## Crystals with the half-Heusler structure that contain antimony: density and lattice parameter a

This table holds density and lattice parameter a for 8 crystals with the half-Heusler structure that contain antimony. The calculations used CHGNet 0.3.0 as implemented in the chgnet package. Unlike the other columns, the mean atomic mass follows directly from the formula.

```
crystal  mean atomic mass (u)  density (g/cm³)  a (Å)
ScPtSb                 120.60              9.1  6.411
MnCuSb                  80.08              7.1  6.069
ScNiSb                  75.14              6.5  6.130
YPtSb                  135.25              9.3  6.622
ScPdSb                  91.05              6.9  6.398
MnNiSb                  78.46              7.5  5.922
TaFeSb                 119.52             11.1  5.992
MnPtSb                 123.93             10.1  6.260
```

In most cases, the crystal with the higher density also has the higher mean atomic mass. Compare MnNiSb and ScPdSb. MnNiSb has a higher density (7.5 g/cm³, against 6.9 g/cm³ for ScPdSb), but a lower mean atomic mass (78.46 u, against 91.05 u). ScPdSb has heavier atoms but is less dense than MnNiSb. The reason is that its atoms take up more room: 21.830 Å³ per atom against 17.309 Å³. Density is mean atomic mass over volume per atom. Across the table, the density ranges from 6.5 g/cm³ for ScNiSb to 11.1 g/cm³ for TaFeSb.